Elastic constant C11, bulk modulus and Poisson's ratio of crystals of two elements

We calculate the elastic constant C11, bulk modulus and Poisson's ratio of 17 crystals of two elements. We use PET-OMat-S and run the calculations in UPET. The table below shows the results.

| crystal | C11 (GPa) | bulk modulus (GPa) | Poisson's ratio |
|---|---|---|---|
| LaSm (R-3m) | 50 | 26.99 | 0.286 |
| Na2Pt (P6_3/mmc) | 53 | 29.08 | 0.337 |
| InSb (wurtzite) | 67 | 40.00 | 0.293 |
| MnTe (rock salt) | 99 | 47.91 | 0.295 |
| La4Se3 (R-3m) | 78 | 48.52 | 0.313 |
| In2Pt (I4/mcm) | 124 | 89.91 | 0.374 |
| Y3Pt4 (R-3) | 140 | 111.23 | 0.382 |
| YNi3 (Cu3Au type) | 170 | 117.87 | 0.299 |
| MnRu3 (P4/mmm) | 346 | 121.20 | 0.091 |
| ScCr2 (P6_3/mmc) | 187 | 130.43 | 0.393 |
| HfP (rock salt) | 343 | 139.14 | 0.274 |
| Cr3Sn (P6_3/mmc) | 218 | 148.12 | 0.325 |
| HfC (zinc blende) | 195 | 153.60 | 0.359 |
| Ti5Co11 (P4mm) | 212 | 166.06 | 0.322 |
| CoNi3 (I4/mmm) | 269 | 191.98 | 0.284 |
| Ta8Co (I4/mmm) | 263 | 192.08 | 0.383 |
| CoPt7 (Fm-3m) | 277 | 221.89 | 0.370 |

In this table the bulk modulus and the Poisson's ratio show no clear relation. At the top of the Poisson's ratio scale stands ScCr2, with 0.393. At the bottom stands MnRu3, with 0.091.